The values in the following table are the mean nearest-neighbour distance, minimum direct gap and ionisation energy of 17 films with (110) faces that contain nitrogen. I obtained them from PBE calculations carried out in VASP 6.6.1.

| crystal | crystal structure | film | mean nearest-neighbour distance (Å) | minimum direct gap (eV) | ionisation energy (eV) |
|---|---|---|---|---|---|
| LiSi2N3(110) | Cmc2_1 | 4.6 Å | 1.731 | 3.400 | 5.20 |
| BN(110) | zinc blende | 12.8 Å | 1.538 | 3.010 | 6.66 |
| LiAgSi4N6(110) | – | 9 Å, Ag at the surface | 1.776 | 2.699 | 4.66 |
| NbNO(110) | I4_1md | 5.6 Å | 1.886 | 1.897 | 6.38 |
| GaN(110) | – | 8 Å, Ga at the surface | 1.922 | 1.516 | 5.72 |
| MgHfN2(110) | I-42d | 6.9 Å | 2.017 | 1.136 | 3.82 |
| Al2Ga2PN3(110) | Fmm2 | 9.5 Å | 1.935 | 1.013 | 4.46 |
| ScAl2GaN4(110) | P4mm | 10.7 Å | 2.024 | 0.994 | 4.09 |
| ScN(110) | rock salt | 9.6 Å | 2.124 | 0.806 | 3.40 |
| Ca3BN3(110) | P4/mmm | 10.1 Å | 1.895 | 0.801 | 2.81 |
| B3P2N(110) | – | 10 Å, N at the surface | 1.774 | 0.732 | 4.92 |
| YScInN3(110) | – | 10 Å, Y at the surface | 2.258 | 0.718 | 3.71 |
| LiZnN(110) | half-Heusler | 5.2 Å | 2.060 | 0.668 | 4.10 |
| YSc2AlIn2N6(110) | – | 10 Å, Al at the surface | 2.116 | 0.524 | 4.44 |
| LaYSc2In2N6(110) | – | 10 Å, La at the surface | 2.242 | 0.518 | 2.90 |
| YScN2(110) | P4/mmm | 4.7 Å | 2.195 | 0.413 | 2.84 |
| YSc2GaN4(110) | – | 10 Å, Ga at the surface | 2.166 | 0.244 | 4.72 |

No crystal here exceeds the ionisation energy of BN(110), which is 6.66 eV, and none falls below that of Ca3BN3(110), which is 2.81 eV. A higher ionisation energy mostly goes with a smaller mean nearest-neighbour distance in this table. The tendency does not hold for YSc2GaN4(110) and Ca3BN3(110): with 4.72 eV the ionisation energy of YSc2GaN4(110) is higher than the 2.81 eV of Ca3BN3(110), while the mean nearest-neighbour distance of YSc2GaN4(110), 2.166 Å, is larger than that of Ca3BN3(110), 1.895 Å. A near match in ionisation energy (4.66 eV for LiAgSi4N6(110), 4.72 eV for YSc2GaN4(110)) does not bring a match in mean nearest-neighbour distance, which is 1.776 Å and 2.166 Å respectively.